Comparing volume per atom and density across crystals of three elements

Below are 12 crystals of three elements. Their volume per atom and density come from calculations with rev-vdW-DF2 in Quantum ESPRESSO. The mean atomic mass is fixed by the formula. The calculations do not change it.

```
crystal          volume per atom (Å³)  mean atomic mass (u)  density (g/cm³)
AlB4N5 (Cm)                      9.31                  14.0            2.502
B3PN2 (Cm)                       9.69                  15.2            2.612
InB3N4 (C2/m)                   10.62                  25.4            3.974
AlP2N3 (P-3m1)                  12.44                  21.8            2.913
Si4GeC3 (P3m1)                  13.37                  27.6            3.430
ReMoS4 (R3m)                    17.68                  68.4            6.426
CdSn5O6 (P4mm)                  18.01                  66.8            6.162
W2SeS3 (P-6m2)                  18.65                  90.5            8.053
Mg4Se3S (Pm-3m)                 19.71                  45.8            3.856
Hf2TiS6 (C2/m)                  21.09                  66.4            5.224
CdSnI4 (C2/m)                   38.46                 123.1            5.316
SnPbI6 (R3)                     41.29                 135.9            5.465
```

The mean atomic mass and the density tend to rise together. A crystal with a higher mean atomic mass usually has a higher density too. Compare CdSnI4 with ReMoS4. The mean atomic mass is higher for CdSnI4 (123.1 u) than for ReMoS4 (68.4 u). But the density of CdSnI4 (5.316 g/cm³) is lower than that of ReMoS4 (6.426 g/cm³). The volume per atom is 38.46 Å³ for CdSnI4. For ReMoS4 it is 17.68 Å³. This larger volume makes CdSnI4 less dense, although its atoms are heavier. The same happens with SnPbI6 and W2SeS3. SnPbI6 has a higher mean atomic mass than W2SeS3, 135.9 u compared with 90.5 u. Its density is lower, though: 5.465 g/cm³ compared with 8.053 g/cm³. Heavier atoms do not make SnPbI6 denser than W2SeS3. Its atoms take up more room, with 41.29 Å³ per atom against 18.65 Å³. So its density is lower. Of the crystals in the table, 4 contain nitrogen. On average, their density is 3.000 g/cm³. For the remaining ones it is 5.492 g/cm³.